Crystals of three elements: mean nearest-neighbour distance, formation energy and maximum zone-centre phonon frequency without LO shift

The mean nearest-neighbour distance, formation energy and maximum zone-centre phonon frequency without LO shift listed here for 13 crystals of three elements are calculated values. We obtained them with PET-OMat-S in UPET.

| crystal | mean nearest-neighbour distance (Å) | formation energy (eV/atom) | max. phonon at Γ, no LO shift (cm⁻¹) |
|---|---|---|---|
| CsGeBr3 (Pnma) | 2.9415 | -1.234 | 191.3 |
| Hg2TeS (P4/mmm) | 2.9224 | 0.076 | 153.8 |
| GeSnPb3 (R3m) | 2.8421 | 0.233 | 183.2 |
| EuPd2Ge2 (P4/nmm) | 2.6814 | -0.746 | 214.2 |
| Al2Cu3Ag (P3m1) | 2.6015 | -0.032 | 303.0 |
| IrRuSi2 (P4/mmm) | 2.5683 | -0.442 | 388.0 |
| Li5ZrP3 (C2/c) | 2.5356 | -0.825 | 442.6 |
| CoNi8Ru3 (Pmmm) | 2.5301 | 0.152 | 245.3 |
| Hf2Ga6C (Fm-3m) | 2.3496 | 0.213 | 253.7 |
| TaNb3N4 (Pmm2) | 2.2352 | -1.163 | 645.5 |
| CaHfN2 (I4_1/amd) | 2.2254 | -1.547 | 533.3 |
| Mg2Mn2N (P4/mmm) | 2.2005 | -0.004 | 500.1 |
| SiSnC (Cm) | 2.0946 | 0.524 | 721.0 |

SiSnC has the highest maximum zone-centre phonon frequency without LO shift in the table, at 721.0 cm⁻¹. The lowest maximum zone-centre phonon frequency without LO shift belongs to Hg2TeS, at 153.8 cm⁻¹. As a rule, the mean nearest-neighbour distance is smaller where the maximum zone-centre phonon frequency without LO shift is higher. This is a tendency, not a strict law.

Al2Cu3Ag and CoNi8Ru3 go against this tendency. Al2Cu3Ag has the higher maximum zone-centre phonon frequency without LO shift of the two (303.0 cm⁻¹ against 245.3 cm⁻¹), yet its mean nearest-neighbour distance (2.6015 Å) is larger than that of CoNi8Ru3 (2.5301 Å). The 3 crystals that contain nitrogen have a mean maximum zone-centre phonon frequency without LO shift of 559.6 cm⁻¹. The others have a mean of 309.6 cm⁻¹.